Calculated maximum atomic spin moment and gap between filled and empty levels of 10 point defects in crystals that contain cadmium. Method HSEsol, program VASP 6.6.1. Prior structure relaxation: PBEsol.

| crystal | crystal structure | defect | max. spin moment of an atom (μB) | gap between filled and empty levels (eV) |
|---|---|---|---|---|
| ZnCdTe2 | P3m1 | Tl-doped, cell of 36 atoms | 0.15 | 0.02 |
| CdZnS2 | P3m1 | 11.1% Sb | 0.02 | 0.00 |
| ZnCdSeS | P3m1 | Cd-on-S antisite, cell of 36 atoms | 0.19 | 0.00 |
| CsCdF3 | cubic perovskite | 16.7% O | 0.78 | 1.28 |
| Cd2PI | P3m1 | Cd vacancy (4-fold site), cell of 35 atoms | 0.23 | 0.00 |
| CdSnO3 | C2/m | 16.7% N | 0.64 | 0.38 |
| MgCdTe2 | P3m1 | Sb-doped, cell of 36 atoms | 0.04 | 0.00 |
| MgZnCdO3 | Cm | N-doped, cell of 24 atoms | 0.51 | 1.55 |
| Zn3CdO4 | Amm2 | 16.7% Cu | 0.78 | 1.64 |
| CdCl2 | – | Cd vacancy, sheet, cell of 35 atoms | 0.19 | 0.20 |

Mean maximum atomic spin moment: 0.64 μB for the 3 crystals that contain oxygen, 0.23 μB for the rest. Mostly, a crystal with a larger gap between filled and empty levels also has a larger maximum atomic spin moment. Tl-doped ZnCdTe2 and the Cd vacancy in Cd2PI go against this. Tl-doped ZnCdTe2 has the larger gap between filled and empty levels (0.02 eV against 0.00 eV) but a smaller maximum atomic spin moment (0.15 μB against 0.23 μB).